Calculated values of defect formation energy and maximum shift of a host atom for hydrogen interstitials

Calculations with PET-OMat-S, performed in UPET, yield the defect formation energy and maximum shift of a host atom of the 11 hydrogen interstitials listed below.

| crystal | crystal structure | defect | defect formation energy (eV) | max. shift of a host atom (Å) |
|---|---|---|---|---|
| FeN | I-4m2 | H interstitial, +2.4% biaxial strain in the (001) plane, cell of 33 atoms | 0.861 | 1.031 |
| Ga3AlN4 | Cm | H interstitial, cell of 33 atoms | 1.792 | 0.645 |
| LaCl3 | P6_3/m | H interstitial, cell of 25 atoms | 1.847 | 0.453 |
| NaInSe2 | R-3m | H interstitial, cell of 29 atoms | 0.848 | 0.380 |
| Si3Ge3N8 | Imm2 | H interstitial, cell of 29 atoms | 1.521 | 0.269 |
| GePbC2 | P-4m2 | H interstitial, cell of 33 atoms | 0.713 | 0.218 |
| TiAl6W | C2/m | H interstitial, cell of 25 atoms | 0.510 | 0.087 |
| HfCo2Si2 | I4/mmm | H interstitial, cell of 26 atoms | 0.636 | 0.083 |
| Al2Ni | CdI2 type | H interstitial, cell of 28 atoms | 0.355 | 0.070 |
| Sc2MnPt9 | P4/mmm | H interstitial, cell of 25 atoms | 0.348 | 0.044 |
| Ta2N | P-31m | H interstitial, cell of 28 atoms | 0.179 | 0.013 |

The defect formation energy and the maximum shift of a host atom tend to rise together across the table. An exception is the H interstitial in LaCl3 compared with the H interstitial in FeN. Although the H interstitial in LaCl3 has the higher defect formation energy, 1.847 eV against 0.861 eV, its maximum shift of a host atom of 0.453 Å is smaller than the 1.031 Å of the H interstitial in FeN. The largest maximum shift of a host atom in the table belongs to the H interstitial in FeN, with 1.031 Å, and the smallest to the H interstitial in Ta2N, with 0.013 Å. The defects are neutral, and their energies refer to atoms exchanged with the pure elements.